## Sheets that contain selenium compared by energy above the bulk, layer spacing and band gap

For this exercise we calculated the energy above the bulk, layer spacing and band gap of 8 sheets that contain selenium with LDA, using GPAW 26.7.0, and collected the results in the table.

```
crystal	form	energy above the bulk (J/m²)	layer spacing (Å)	band gap (eV)
Ni2TeSe	3 layers	0.64	5.47	0.0
PtSe2	4 layers	0.43	4.79	0.0
YGaSe3	2 layers	0.38	9.43	0.0
TiSe2	3 layers	0.34	5.85	0.0
HfSe2	3 layers	0.25	5.99	0.2
TaSe2	2 layers	0.25	6.32	0.0
WTeSe	2 layers	0.24	6.42	0.8
WSe2	5 layers	0.20	6.41	0.9
```

No crystal in the table exceeds Ni2TeSe in energy above the bulk (0.64 J/m²), and none falls below WSe2 (0.20 J/m²). In most cases, the crystal with the higher energy above the bulk has the smaller band gap.